### Table of maximum shift of a host atom and maximum gap near the Fermi level for zinc vacancies

Listed below are 8 zinc vacancies with their maximum shift of a host atom and maximum gap near the Fermi level. The values were calculated in the unnamed plane-wave code at the PBEsol level.

| crystal | crystal structure | defect | max. shift of a host atom (Å) | max. gap near the Fermi level (eV) |
|---|---|---|---|---|
| ZnHgSeS | P3m1 | Zn vacancy (next to 3 S and 1 Se), cell of 31 atoms | 0.19 | 0.28 |
| Zn3CdAs8 | C222 | Zn vacancy (site 2 of 2), cell of 23 atoms | 0.08 | 0.38 |
| Zn3Cd2Te2S3 | R3m | Zn vacancy (site 2 of 3), cell of 29 atoms | 0.25 | 0.89 |
| MgZn5Te3S3 | Pm | Zn vacancy (site 5 of 5), cell of 23 atoms | 0.25 | 0.98 |
| Zn2Cd3TeS4 | I-4m2 | Zn vacancy, cell of 29 atoms | 0.27 | 1.08 |
| Zn2SeS | P3m1 | Zn vacancy (site 4 of 6), cell of 47 atoms | 0.25 | 1.45 |
| Zn4SeS3 | P3m1 | Zn vacancy (site 2 of 4), cell of 31 atoms | 0.21 | 1.76 |
| MgZnO2 | R3m | Zn vacancy, cell of 27 atoms | 0.28 | 1.98 |

In most cases, a larger maximum gap near the Fermi level went with a larger maximum shift of a host atom. The tendency did not hold for the Zn vacancy in Zn4SeS3 and the Zn vacancy in Zn3Cd2Te2S3. The Zn vacancy in Zn4SeS3 had a maximum gap near the Fermi level of 1.76 eV and a maximum shift of a host atom of 0.21 Å, while the Zn vacancy in Zn3Cd2Te2S3 had 0.89 eV and 0.25 Å, so the larger maximum gap near the Fermi level came with the smaller maximum shift of a host atom.